The table lists bulk modulus, Young's modulus, density and longitudinal speed of sound for 7 crystals of space group Pmm2 that contain oxygen, calculated with SevenNet-0+D3(BJ) in SevenNet.

| crystal | bulk modulus (GPa) | Young's modulus (GPa) | density (g/cm³) | longitudinal speed of sound (km/s) |
|---|---|---|---|---|
| NbAlPb2O6 | 136 | 173 | 8.336 | 5.2 |
| KLaHf2O6 | 152 | 208 | 7.561 | 5.9 |
| KLiTa2O6 | 164 | 211 | 6.582 | 6.5 |
| NaLiTa2O6 | 167 | 195 | 6.489 | 6.4 |
| YAgSO | 79 | 69 | 5.472 | 4.5 |
| NaLiMn2O4 | 99 | 101 | 4.097 | 6.0 |
| NaYSO | 44 | 26 | 2.950 | 4.4 |

The density of NbAlPb2O6, 8.336 g/cm³, is the highest in the table. That of NaYSO, 2.950 g/cm³, is the lowest. In most cases, the higher the density, the higher the Young's modulus. One exception: NbAlPb2O6, with density 8.336 g/cm³, has a Young's modulus of 173 GPa, while KLiTa2O6, with density 6.582 g/cm³, has 211 GPa. So NbAlPb2O6 has the higher density but its Young's modulus is lower. Of the crystals listed, 3 contain sodium. Their mean density is 4.512 g/cm³, against 6.988 g/cm³ for the others.